## Results for crystals that contain antimony: volume per atom, bulk modulus and shear modulus

The table below collects the volume per atom, bulk modulus and shear modulus of 7 crystals that contain antimony, all of which were calculated with PET-OMAD-S in UPET 0.3.1.

```
crystal         structure  volume per atom (Å³)  bulk modulus (GPa)  shear modulus (GPa)
Al4GaIn5Sb8As2         C2                 30.30                  47                   23
Zn2SnPbSb2As2        Ama2                 28.47                  48                   20
Mg6SbAsP2            C2/m                 23.35                  50                   30
Al2Ga2InSb4As          C2                 28.58                  50                   26
Ga4Sb3P              Amm2                 26.23                  54                   29
Al8InBSb4As6           Pm                 24.66                  59                   30
Y4Sb3P              Pm-3m                 27.01                  65                   39
```

- Within this set, Al4GaIn5Sb8As2 has the largest volume per atom, at 30.30 Å³, whereas Mg6SbAsP2 has the smallest volume per atom, at 23.35 Å³.
- Broadly speaking, the volume per atom falls as the shear modulus rises in this set, so that crystals with a higher shear modulus mostly show a smaller volume per atom.
- An exception can be seen in Y4Sb3P compared with Mg6SbAsP2, since Y4Sb3P has a higher shear modulus (39 GPa as opposed to 30 GPa) but a larger volume per atom (27.01 Å³ as opposed to 23.35 Å³).
- The 3 crystals that contain gallium have a mean volume per atom of 28.37 Å³, while the remaining ones have a mean of 25.87 Å³.